Exercise on crystals of three elements: transverse speed of sound, shear modulus and elastic constant C44

We start from 11 crystals of three elements. For each of them the table gives the transverse speed of sound, shear modulus and elastic constant C44, calculated at the MACE-MPA-0 level with MACE 0.3.16.

| crystal | structure | transverse speed of sound (km/s) | shear modulus (GPa) | C44 (GPa) |
|---|---|---|---|---|
| Th2Au3Pd | P-6m2 | 1.1 | 16.4 | 15 |
| Ti2RuC | P6_3/mmc | 2.7 | 48.0 | 17 |
| SiGeSn2 | P-4m2 | 2.2 | 23.6 | 30 |
| Zn4BeSe5 | I-4 | 2.4 | 29.6 | 41 |
| ZnCd4O5 | I4/mmm | 2.4 | 44.5 | 45 |
| Nb2CoRu | P4/mmm | 2.2 | 43.9 | 49 |
| CoCuPt | P3m1 | 2.4 | 73.5 | 59 |
| TiAlCo | I4mm | 3.1 | 52.7 | 63 |
| MgZnO2 | P-4m2 | 3.3 | 43.7 | 70 |
| TiVFe2 | P4/mmm | 3.4 | 81.5 | 87 |
| Co2NiPt | P4/mmm | 3.0 | 115.5 | 140 |

The transverse speed of sound is highest for TiVFe2, at 3.4 km/s, and lowest for Th2Au3Pd, at 1.1 km/s. In most cases, the crystal with the higher transverse speed of sound also has the higher elastic constant C44. A counterexample is found in Ti2RuC and Nb2CoRu: 2.7 km/s against 2.2 km/s in transverse speed of sound, so Ti2RuC has the higher transverse speed of sound, but 17 GPa against 49 GPa in elastic constant C44, so its elastic constant C44 is lower. Another case that goes against the trend involves MgZnO2 and Co2NiPt. Although the transverse speed of sound of MgZnO2 (3.3 km/s) is higher than that of Co2NiPt (3.0 km/s), the elastic constant C44 of MgZnO2 (70 GPa) is lower than that of Co2NiPt (140 GPa). Split the table into the 3 crystals that contain titanium and the rest. The mean transverse speed of sound is 3.1 km/s in the first group and 2.4 km/s in the second.